# Crystals of space group P-43m that contain tin: lattice parameter a and maximum zone-centre phonon frequency without LO shift

We used UPET with PET-OMat-S to calculate the lattice parameter a and maximum zone-centre phonon frequency without LO shift of 15 crystals of space group P-43m that contain tin. The table shows the values.

| crystal | a (Å) | max. phonon at Γ, no LO shift (cm⁻¹) |
|---|---|---|
| Sn7C | 6.274 | 405 |
| Si3Sn5 | 6.218 | 317 |
| Ge5Sn3 | 6.108 | 236 |
| V4W4Si3Sn | 6.008 | 263 |
| Si5Sn3 | 5.909 | 411 |
| Si3Ge4Sn | 5.747 | 374 |
| Si7Sn | 5.608 | 474 |
| V4Ni4Si3Sn | 5.577 | 360 |
| Sn5C3 | 5.514 | 459 |
| Pd4SnN4 | 5.088 | 426 |
| Mn4SnN4 | 4.916 | 610 |
| SiSn3C4 | 4.900 | 661 |
| Ti3SnC4 | 4.832 | 660 |
| Cu4SnN4 | 4.781 | 572 |
| Si3SnC4 | 4.552 | 785 |

The lattice parameter a ranges from 4.552 Å for Si3SnC4 to 6.274 Å for Sn7C. In general, a higher maximum zone-centre phonon frequency without LO shift goes with a smaller lattice parameter a, with some exceptions. For Sn7C and V4W4Si3Sn the order is not as expected. Sn7C has a higher maximum zone-centre phonon frequency without LO shift (405 cm⁻¹ against 263 cm⁻¹) and a larger lattice parameter a (6.274 Å against 6.008 Å). Si5Sn3 and V4Ni4Si3Sn are also an exception. Si5Sn3 has the higher maximum zone-centre phonon frequency without LO shift (411 cm⁻¹ against 360 cm⁻¹), yet its lattice parameter a is larger (5.909 Å against 5.577 Å).